# Calculated values: substitution energy and change in volume per atom of point defects in crystals that contain tin

The following 11 point defects in crystals that contain tin are shown with substitution energy and change in volume per atom. The calculations used SevenNet-0 and were run in SevenNet 0.13.0.

| crystal | crystal structure | defect | substitution energy (eV) | change in volume (%) |
|---|---|---|---|---|
| SnO2 | rutile | F-doped, +2% biaxial strain in the (001) plane, cell of 24 atoms | −0.119 | 1.5 |
| SiSn | P3m1 | Sb-doped, cell of 24 atoms | 0.045 | −0.1 |
| SiSnC2 | P3m1 | In-doped, cell of 36 atoms | 0.805 | 0.2 |
| Si3SnO8 | Cmmm | F-doped, cell of 48 atoms | −0.389 | 0.9 |
| BaSnO3 | cubic perovskite | Rb-doped, cell of 35 atoms | 4.126 | −0.1 |
| Y2Al3SiSn | Cm | In-doped, cell of 28 atoms | 0.279 | −0.2 |
| InCo3SnS2 | R-3m | Al-doped, cell of 28 atoms | −0.259 | −1.4 |
| Y3SnC | Pm-3m | O-doped, cell of 35 atoms | −4.451 | −0.7 |
| Zr2Sn2Se3S5 | Cm | P-doped, cell of 24 atoms | 1.389 | 0.1 |
| SiGe2Sn | P-4m2 | P-doped, cell of 32 atoms | −0.153 | −0.6 |
| Si2Ge3Sn | P3m1 | Ta-doped, cell of 24 atoms | 1.671 | −1.9 |

Rb-doped BaSnO3 has the highest substitution energy in the table, 4.126 eV. O-doped Y3SnC has the lowest substitution energy, −4.451 eV. No clear link between change in volume per atom and substitution energy appears in these data. The defects carry no charge. Atoms are exchanged with the pure elements in the energies given.